The formation energy and minimum direct gap reported here for 17 crystals of space group P-43m are calculated values. They were obtained with GPAW 26.7.0, using r2SCAN.

```
crystal	formation energy (eV/atom)	minimum direct gap (eV)
Si4GeSn3	0.14	0.7
Si5Ge3	0.02	0.7
Si5Sn3	0.14	0.8
Cu4ICl3	-0.47	1.0
Al4SbAs3	-0.52	1.1
In3BP4	-0.19	1.2
ZnCd3Te4	-0.56	1.3
Ga3AlAs4	-0.50	1.3
Cu4I3Cl	-0.35	1.3
Zn4Te3Se	-0.63	1.6
GaAl3As4	-0.59	1.7
NbCu3S4	-0.74	2.3
Cs4TiSe4	-1.44	2.5
TaCu3S4	-0.74	2.5
Na3AsS4	-0.89	3.2
InB3N4	-0.27	3.9
Sr4Cl5F3	-3.20	5.8
```

In general, a higher formation energy is accompanied by a smaller minimum direct gap. One deviation from the trend is found when InB3N4 is compared with Zn4Te3Se: with a higher formation energy (−0.27 eV/atom against −0.63 eV/atom), InB3N4 nevertheless has a minimum direct gap that is larger (3.9 eV against 1.6 eV). When the crystals are divided according to whether they contain silicon, the mean formation energy is 0.10 eV/atom for the 3 that do and −0.79 eV/atom for those that do not.